A table of elastic constant C12 and minimum optical phonon frequency for crystals that contain platinum

Calculations with MACE-MPA-0 in MACE supply the elastic constant C12 and minimum optical phonon frequency of 18 crystals that contain platinum, which the following table sets side by side. The mean atomic mass is simple arithmetic on the formula, not an output of the calculations.

| crystal | C12 (GPa) | mean atomic mass (u) | min. optical phonon at Γ (cm⁻¹) |
|---|---|---|---|
| Al3NiPt (P3m1) | 95 | 66.9 | 131 |
| ScNiPtSi2 (I4mm) | 110 | 71.0 | 113 |
| MnFeNiPt (P4/mmm) | 112 | 91.1 | 103 |
| NiPtRu6 (P-6m2) | 216 | 107.5 | 101 |
| Sr3CaPtO6 (R-3c) | 67 | 54.0 | 97 |
| Fe2Ni9Pt (P4/mmm) | 172 | 69.6 | 91 |
| Zr2ZnPt (P4mm) | 106 | 110.7 | 91 |
| Ti2NiPtSn2 (R3m) | 97 | 97.8 | 86 |
| Fe3Pd4Pt (P4/mmm) | 94 | 98.5 | 81 |
| NaPtRhBi (F-43m) | 100 | 132.5 | 80 |
| Fe9Pd2Pt (P4/mmm) | 137 | 75.9 | 70 |
| MnFeNiPt (R3m) | 85 | 91.1 | 70 |
| CoPtSn4 (P4/mmm) | 73 | 121.5 | 67 |
| PtRu5 (P-3m1) | 187 | 116.7 | 64 |
| TaPtGe (P4/nmm) | 117 | 149.6 | 40 |
| Al3CuPt4 (P3m1) | 132 | 115.6 | 40 |
| HfPt2Sn (Heusler) | 161 | 171.8 | 18 |
| Zn4CdAu2Pt (R-3m) | 96 | 120.4 | 13 |

- The highest minimum optical phonon frequency belongs to Al3NiPt (131 cm⁻¹) and the lowest to Zn4CdAu2Pt (13 cm⁻¹).
- Sort the crystals by mean atomic mass, and their minimum optical phonon frequencies mostly run the other way.
- The trend does not hold for NiPtRu6 and Fe9Pd2Pt. The mean atomic mass of NiPtRu6 (107.5 u) exceeds that of Fe9Pd2Pt (75.9 u), while the minimum optical phonon frequency of NiPtRu6 (101 cm⁻¹) is higher than the 70 cm⁻¹ of Fe9Pd2Pt.